Calculations with mBJ, run in VASP 6.6.1, supply the minimum direct gaps of the 17 crystals of space group P-6m2 in the table. All calculations start from structures that r2SCAN had already relaxed. The mean atomic mass does not come from the calculations but follows directly from the formula.

| crystal | mean atomic mass (u) | minimum direct gap (eV) |
|---|---|---|
| SrCaPt2O6 | 61.4 | 3.1 |
| Sc2AlGaO6 | 28.3 | 5.5 |
| Y2GaInS6 | 55.5 | 1.5 |
| BaSrPt2O6 | 71.1 | 3.1 |
| Cd2SeS | 84.0 | 1.4 |
| La2LuAlO6 | 57.6 | 5.2 |
| Y2CuAgO4 | 51.7 | 2.8 |
| NaZnCO3F | 23.9 | 6.0 |
| Sc2GaInS6 | 46.7 | 1.3 |
| Al2CuAgO4 | 36.2 | 2.3 |
| SrPt2PbO6 | 78.1 | 2.5 |
| La2YAlO6 | 49.0 | 5.3 |
| InAlN2 | 42.5 | 2.4 |
| Cs6S2ICl | 102.4 | 4.0 |
| Cs6Se2ICl | 111.8 | 3.7 |
| Sc2AlBiO6 | 42.2 | 2.6 |
| Cs6IClO2 | 99.2 | 3.6 |

In this set, the mean atomic mass does not follow the minimum direct gap in any recognizable way. Of the crystals in the table, 3 contain indium. Their mean minimum direct gap is 1.7 eV, against 3.6 eV for the remainder. At the top of the range in minimum direct gap stands NaZnCO3F with 6.0 eV. At the bottom stands Sc2GaInS6 with 1.3 eV.

Whether all of these crystals can be made is a question that calculations of this kind do not answer, and some of them exist only on paper.